The workflow computed minimum direct gaps for 8 crystals that contain cadmium. It used PBE as the method and FLEUR MaX-R8.1 as the program. The results are collected in the following table. PBEsol was used for an earlier relaxation of the crystal structures. Mean atomic masses are taken from the chemical formulas. They are not outputs of the calculations.

| crystal | structure | mean atomic mass (u) | minimum direct gap (eV) |
|---|---|---|---|
| CdF2 | rutile | 50 | 2.925 |
| Zn3CdS4 | P3m1 | 55 | 1.651 |
| Zn3CdSeS3 | P3m1 | 60 | 1.482 |
| CdS | wurtzite | 72 | 1.240 |
| CdSnP2 | I-42d | 73 | 0.442 |
| Cd2HgS3 | Imm2 | 87 | 0.576 |
| CdSe | wurtzite | 96 | 0.673 |
| Zn2CdTe3 | P6_3mc | 104 | 0.944 |

The minimum direct gap ranges from 0.442 eV for CdSnP2 to 2.925 eV for CdF2. As a rule, the mean atomic mass is lower in crystals whose minimum direct gap is larger. Zn2CdTe3 and CdSnP2 are an example of an exception. Although the minimum direct gap of Zn2CdTe3 is larger, at 0.944 eV against 0.442 eV, its mean atomic mass is higher, at 104 u against 73 u.